Below, 10 films with (010) faces are compared by their ionisation energy and minimum direct gap, each calculated with LDA as implemented in SIESTA 5.4.2. The geometries were taken from an earlier relaxation carried out with PBEsol.

<table>
<tr><th>crystal</th><th>crystal structure</th><th>film</th><th>ionisation energy (eV)</th><th>minimum direct gap (eV)</th></tr>
<tr><td>HfO2(010)</td><td>P2_1/c</td><td>7.7 Å</td><td>3.9</td><td>2.254</td></tr>
<tr><td>PdPtTe4(010)</td><td>P2_1/c</td><td>6.8 Å</td><td>5.0</td><td>0.312</td></tr>
<tr><td>NaLiSb2Se4(010)</td><td>Cm</td><td>5.7 Å</td><td>5.1</td><td>0.554</td></tr>
<tr><td>Mg4ZnO5(010)</td><td>Immm</td><td>8.4 Å</td><td>5.1</td><td>3.044</td></tr>
<tr><td>Al2GaIn2As5(010)</td><td>Cm</td><td>6.2 Å</td><td>5.2</td><td>0.672</td></tr>
<tr><td>Mg4TeSe3(010)</td><td>Cm</td><td>6.4 Å</td><td>5.9</td><td>2.431</td></tr>
<tr><td>K4NaCl5(010)</td><td>Immm</td><td>9.2 Å</td><td>6.3</td><td>5.049</td></tr>
<tr><td>TlBiCl4(010)</td><td>Cmmm</td><td>5.1 Å</td><td>6.7</td><td>2.326</td></tr>
<tr><td>Na2SO4(010)</td><td>Fddd</td><td>9.8 Å</td><td>6.7</td><td>4.370</td></tr>
<tr><td>SiO2(010)</td><td>Cc</td><td>4.4 Å</td><td>8.6</td><td>5.526</td></tr>
</table>

Among these crystals, SiO2(010) has the largest minimum direct gap at 5.526 eV, while PdPtTe4(010) has the smallest at 0.312 eV. Broadly, crystals with a higher ionisation energy also tend to have a larger minimum direct gap.

NaLiSb2Se4(010) does not fit this tendency: its ionisation energy is higher than that of HfO2(010) (5.1 eV against 3.9 eV), yet its minimum direct gap is smaller (0.554 eV against 2.254 eV). Likewise, the ionisation energy of TlBiCl4(010) (6.7 eV) is higher than that of Mg4ZnO5(010) (5.1 eV), even though the minimum direct gap of TlBiCl4(010) is smaller: 2.326 eV against 3.044 eV.